# A look at crystals of space group Fm-3m through their minimum optical phonon frequency and Debye temperature

Using the unnamed code and the PBEsol method, we computed the minimum optical phonon frequency and Debye temperature for 9 crystals of space group Fm-3m, and the table gathers them in one place. Only the mean atomic mass does not come from the calculations, since it is determined by the formula.

| crystal | mean atomic mass (u) | min. optical phonon at Γ (cm⁻¹) | elastic Debye temperature (K) |
|---|---|---|---|
| SrCaNb2O6 | 41.0 | -153.2 | 545 |
| SrCaHf2O6 | 58.1 | -211.6 | 519 |
| Ba2TiTaO6 | 59.9 | 122.8 | 526 |
| Ba2ZrTaO6 | 64.3 | 105.4 | 481 |
| Sr2HfPbO6 | 65.7 | -190.6 | 420 |
| Cu7Pd | 68.9 | 106.3 | 378 |
| Ba2HfTaO6 | 73.0 | 108.1 | 455 |
| HfZn3 | 93.7 | 130.9 | 243 |
| AlAg7 | 97.8 | 51.1 | 268 |

Of all the crystals in the table, SrCaNb2O6 has the highest Debye temperature, at 545 K, and HfZn3 has the lowest, at 243 K. Crystals with a higher mean atomic mass tend to have a lower Debye temperature. Compare Ba2TiTaO6 and SrCaHf2O6: the mean atomic mass is higher for Ba2TiTaO6 (59.9 u, against 58.1 u), while the Debye temperature is higher (526 K, against 519 K). In the table of phonon frequencies, a negative number marks an imaginary frequency. Such a value means that the structure is not stable in the form shown.